## Computed formation energy, volume per atom and maximum atomic spin moment for a set of crystals of space group I4/mmm

We report the formation energy, volume per atom and maximum atomic spin moment of 10 crystals of space group I4/mmm. Every value results from a calculation with PBE+U in VASP.

| crystal | formation energy (eV/atom) | volume per atom (Å³) | max. spin moment of an atom (μB) |
|---|---|---|---|
| CsFe2Ag2F7 | −2.16 | 15.71 | 3.8 |
| Ba2Tl2FeO6 | −1.89 | 16.70 | 3.7 |
| Rb2EuNb2O7 | −2.93 | 15.74 | 6.6 |
| Cs2FeF4 | −2.83 | 20.40 | 3.8 |
| Co2OF2 | −1.83 | 19.10 | 2.7 |
| Eu2Ru5Si9 | −0.33 | 15.31 | 6.7 |
| Y4Ni3O10 | −2.60 | 11.28 | 1.5 |
| Ba3Cr2O5F2 | −3.04 | 15.07 | 2.9 |
| KMn2Tl2F7 | −2.68 | 17.18 | 4.7 |
| KNa2Ni2F7 | −2.67 | 13.37 | 1.8 |

Across the table, the volume per atom gives no clear indication of the formation energy. Eu2Ru5Si9 has the highest formation energy in the table (−0.33 eV/atom), and Ba3Cr2O5F2 has the lowest formation energy (−3.04 eV/atom).